SevenNet was used with SevenNet-0+D3(BJ) to calculate the formation energy, mean nearest-neighbour distance and density of 6 crystals of space group Ima2. The table gives the results. Unlike the other columns, the mean atomic mass is fixed by the formula. It was not calculated.

<table>
<tr><th>crystal</th><th>formation energy (eV/atom)</th><th>mean atomic mass (u)</th><th>mean nearest-neighbour distance (Å)</th><th>density (g/cm³)</th></tr>
<tr><td>Al2SbP</td><td>-0.28</td><td>51.67</td><td>2.43</td><td>3.577</td></tr>
<tr><td>Na3AlSiSe</td><td>-0.43</td><td>33.83</td><td>2.73</td><td>2.342</td></tr>
<tr><td>Na3AlGeSe</td><td>-0.51</td><td>41.26</td><td>2.73</td><td>2.828</td></tr>
<tr><td>In2Pb2O5</td><td>-1.36</td><td>80.45</td><td>2.18</td><td>8.167</td></tr>
<tr><td>Ba2In2O5</td><td>-2.18</td><td>64.92</td><td>2.23</td><td>6.203</td></tr>
<tr><td>Sr2In2O5</td><td>-2.24</td><td>53.88</td><td>2.18</td><td>5.655</td></tr>
</table>

The formation energy tends to follow the mean nearest-neighbour distance. It is mostly higher where the mean nearest-neighbour distance is larger. Na3AlGeSe is an exception. Its mean nearest-neighbour distance is larger than that of Al2SbP, 2.73 Å against 2.43 Å. Yet its formation energy is lower, -0.51 eV/atom against -0.28 eV/atom. 3 crystals in the table contain indium. Their mean formation energy is -1.93 eV/atom. The others average -0.41 eV/atom. The formation energy is highest for Al2SbP and lowest for Sr2In2O5. The values are -0.28 eV/atom and -2.24 eV/atom.